# Results for crystals that contain titanium (density, formation energy and mean nearest-neighbour distance)

For this table I ran VASP 6.6.1 with r2SCAN on 12 crystals that contain titanium and took their density, formation energy and mean nearest-neighbour distance from the output. Keep in mind that the mean atomic mass is not a computed result. It is fixed by the composition.

\begin{tabular}{lrrrrr}
\hline
crystal & structure & density (g/cm³) & formation energy (eV/atom) & mean atomic mass (u) & mean nearest-neighbour distance (Å) \\
\hline
LiTiO2 & I4\_1/amd & 4.2 & -2.923 & 21.70 & 2.023 \\
Hf2Ti3N5 & I4/mmm & 9.1 & -1.968 & 57.06 & 2.139 \\
Sr3Sc2TiO9 & P-3m1 & 4.6 & -3.207 & 36.31 & 2.157 \\
BaSrHfTiO6 & P4/mmm & 6.8 & -3.591 & 54.73 & 2.162 \\
Hf4Ti4C5 & C2/m & 9.0 & -0.884 & 74.27 & 2.173 \\
TiNbN2 & Pmm2 & 6.8 & -1.469 & 42.20 & 2.178 \\
TiTaNb2C4 & P2/m & 8.8 & -0.826 & 57.83 & 2.212 \\
TiSe2 & P2\_1/c & 5.4 & -1.109 & 68.60 & 2.518 \\
TiPtRuW & P4mm & 14.3 & -0.328 & 131.96 & 2.577 \\
TiWSi4 & P4/nmm & 6.9 & -0.328 & 57.34 & 2.607 \\
Ti2TaAlW4 & P4/mmm & 13.4 & 0.095 & 129.88 & 2.746 \\
Ba2ZrTiSe6 & Fm-3m & 5.4 & -1.770 & 88.76 & 2.759 \\
\hline
\end{tabular}

Where the density is higher, the formation energy is mostly higher as well. An exception I noticed is Hf2Ti3N5: its density of 9.1 g/cm³ is above the 5.4 g/cm³ of TiSe2, but its formation energy, -1.968 eV/atom, is lower than the -1.109 eV/atom I get for TiSe2. With a density of 6.8 g/cm³, BaSrHfTiO6 is close to TiWSi4 at 6.9 g/cm³. Their formation energies, though, are -3.591 eV/atom and -0.328 eV/atom.